For 15 crystals of space group P3m1 that contain arsenic, the lattice parameter a and density were calculated with PET-MAD-S 1.6+D3(BJ) using UPET. The results are collected in the following table. The column for mean atomic mass requires no calculation of the kind described above. It is determined by the formula.

```
crystal	a (Å)	mean atomic mass (u)	density (g/cm³)
Al2BAsP2	3.688	33.61	3.1
Al3As2P	3.948	43.63	3.3
Al5GaAs6	3.986	54.51	4.0
GaAlAs2	3.981	61.64	4.5
ScAl2Ga3As6	4.011	63.14	4.5
Ga3As2P	3.922	65.00	5.0
CaZnAsI	4.238	76.82	4.1
GaInAs2	4.128	83.60	5.5
AlTlAsP	4.095	84.31	5.6
AlInSbAs	4.307	84.62	4.9
In3As2P	4.244	87.55	5.4
AlIn5As6	4.241	87.55	5.4
GaIn2SbAs2	4.302	95.16	5.6
In4SbAs2P	4.310	95.23	5.5
AlIn2Sb2As	4.408	95.84	5.2
```

- There is a general tendency for the mean atomic mass to be higher in crystals whose lattice parameter a is larger.
- Al5GaAs6 and Ga3As2P run against this tendency. Al5GaAs6 has the larger lattice parameter a of the two (3.986 Å against 3.922 Å), yet its mean atomic mass is lower (54.51 u against 65.00 u).
- Another exception concerns CaZnAsI and AlTlAsP. Of the two, CaZnAsI has the larger lattice parameter a, 4.238 Å as opposed to 4.095 Å. Its mean atomic mass, however, is lower than that of AlTlAsP, at 76.82 u against 84.31 u.

The calculations say nothing about whether all of these crystals can be made. Some of them have not been made and exist only as proposals.